The electron affinity and ionisation energy of 16 films that contain aluminium are given below. These values come from calculations with PBEsol in VASP. The crystal structures were relaxed beforehand with PBE.

| crystal | crystal structure | film | electron affinity (eV) | ionisation energy (eV) |
|---|---|---|---|---|
| AlPO4(001) | P2_1 | 9.0 Å | 4.2 | 7.861 |
| AlHO2(110) | Pnma | 6.9 Å | 2.9 | 5.974 |
| AlGaSe3(010) | Cc | 10.3 Å | 4.3 | 5.998 |
| AlGaSbAs(11-20) | P3m1 | 8.4 Å | 4.1 | 5.055 |
| AlInCdO4(11-20) | R3m | 8.4 Å | 4.8 | 5.901 |
| Al2CS(11-20) | R-3m | 9.6 Å | 4.6 | 4.780 |
| Al4SbAsP2(010) | Cm | 6.1 Å | 5.1 | 5.296 |
| Al5SbAs3P(010) | Imm2 | 8.2 Å | 4.3 | 5.016 |
| ScAlN2(11-20) | P3m1 | 10.0 Å | 2.1 | 4.320 |
| AlBPN(11-20) | P3m1 | 6.3 Å | 3.5 | 5.319 |
| AlGaO3(100) | C2/m | 6.0 Å | 4.2 | 7.223 |
| Al2Ga2SbAs3(11-20) | R3m | 10.4 Å | 4.3 | 4.948 |
| NaAlO2(010) | Pna2_1 | 7.1 Å | 2.8 | 5.734 |
| Al3AsP2(100) | I-4m2 | 3.9 Å | 3.8 | 5.809 |
| Al2O3(0001) | R-3c | 4.4 Å | 2.2 | 5.593 |
| AlCuS2(110) | I-42d | 5.7 Å | 4.6 | 5.739 |

Plotting the electron affinity against the ionisation energy would give a scattered picture. In this table the two show no clear connection. Compare NaAlO2(010) and AlCuS2(110). Their ionisation energies are nearly equal, 5.734 eV and 5.739 eV. Their electron affinities differ clearly, 2.8 eV against 4.6 eV. The largest electron affinity in the table belongs to Al4SbAsP2(010), at 5.1 eV. The smallest belongs to ScAlN2(11-20), at 2.1 eV.